# Change in volume per atom and density of states near the Fermi level of point defects in crystals that contain tellurium

For 10 point defects in crystals that contain tellurium, we calculated the change in volume per atom and density of states near the Fermi level with r2SCAN+rVV10, using VASP 6.6.1. The results are collected in the following table.

| crystal | crystal structure | defect | change in volume (%) | DOS within 0.4 eV of the Fermi level (states/eV per atom) |
|---|---|---|---|---|
| NbWTe2S2 | P-6m2 | In-doped, cell of 24 atoms | 4.75 | 0.641 |
| TiMoTe2Se2 | P3m1 | 25% I | 0.37 | 0.594 |
| Te | P4/mmm | 12.5% Se | −2.59 | 0.526 |
| NbWTe3S | P3m1 | Sb-doped, cell of 24 atoms | −1.09 | 0.429 |
| GaGe2BiTe5 | P3m1 | 5% Br | 0.53 | 0.321 |
| V2Mo2Te7Se | P3m1 | 25% Fe | −0.65 | 0.307 |
| Ge2Sb2Te5 | P-3m1 | Rh-doped, cell of 36 atoms | −1.98 | 0.265 |
| AlAgSb2Te5 | P3m1 | Sn-doped, cell of 36 atoms | 1.51 | 0.227 |
| Fe2TeO6 | P4_2/mnm | 8.33% P | 10.29 | 0.195 |
| Cd2TeSe | P4/nmm | 25% Ga | −2.14 | 0.143 |

In this table, the change in volume per atom and the density of states near the Fermi level show no clear relation. Of all crystals here, Te with 12.5% Se comes out with the smallest change in volume per atom, −2.59 %. At the other end is Fe2TeO6 with 8.33% P, with 10.29 %.